The lattice parameter c and density of states near the Fermi level of crystals with the hcp structure

Here we collect calculated values of the lattice parameter c and density of states near the Fermi level for 15 crystals with the hcp structure. Every value comes from AM05 calculations run in VASP 6.6.1.

| crystal | c (Å) | DOS within 0.2 eV of the Fermi level (states/eV per atom) |
|---|---|---|
| Be | 3.56 | 0.1 |
| Co | 3.96 | 0.9 |
| Ru | 4.23 | 0.8 |
| Rh | 4.32 | 1.6 |
| V | 4.63 | 1.7 |
| Ag | 4.68 | 0.3 |
| Hf | 4.99 | 0.8 |
| Ta | 5.07 | 1.2 |
| Sc | 5.10 | 1.9 |
| Zr | 5.13 | 1.0 |
| Mg | 5.15 | 0.4 |
| Nb | 5.17 | 1.3 |
| Sn | 5.33 | 0.5 |
| Lu | 5.37 | 1.6 |
| Cd | 5.64 | 0.2 |

For the density of states near the Fermi level, the extremes are Sc (1.9 states/eV per atom) and Be (0.1 states/eV per atom), the former being the highest and the latter the lowest. Across the table, the density of states near the Fermi level does not follow the lattice parameter c in any clear way. With lattice parameters c of 5.07 Å and 5.15 Å, Ta and Mg are close in this respect, yet the density of states near the Fermi level is 1.2 states/eV per atom for the one and 0.4 states/eV per atom for the other.